### Calculated lattice parameter a, minimum optical phonon frequency, density and maximum zone-centre phonon frequency without LO shift of crystals with the hcp structure

The table below holds the lattice parameter a, minimum optical phonon frequency, density and maximum zone-centre phonon frequency without LO shift of 7 crystals with the hcp structure, obtained from PBE calculations performed in GPAW 26.7.0.

```
crystal  a (Å)  min. optical phonon at Γ (cm⁻¹)  density (g/cm³)  max. phonon at Γ, no LO shift (cm⁻¹)
Cs       5.540                             14.0             1.87                                 35.53
Y        3.652                             87.4             4.49                                150.46
Ti       2.936                            133.4             4.58                                182.12
Ta       2.902                            -63.1            16.05                                185.28
Rh       2.730                            147.3            12.04                                236.67
Nb       2.862                            -72.3             8.31                                236.84
Ni       2.483                            132.0             8.93                                286.38
```

- A higher maximum zone-centre phonon frequency without LO shift mostly goes with a smaller lattice parameter a.
- Nb departs from this trend: its maximum zone-centre phonon frequency without LO shift of 236.84 cm⁻¹ exceeds the 236.67 cm⁻¹ of Rh, yet its lattice parameter a of 2.862 Å is larger than the 2.730 Å of Rh.
- Among these crystals, the maximum zone-centre phonon frequency without LO shift of Ni is highest, at 286.38 cm⁻¹. That of Cs is lowest, at 35.53 cm⁻¹.

Compared with measurement, PBE generally yields slightly expanded volumes and thus slightly underestimated densities. Imaginary phonon frequencies are listed as negative values. Their presence means the structure is not stable in this form.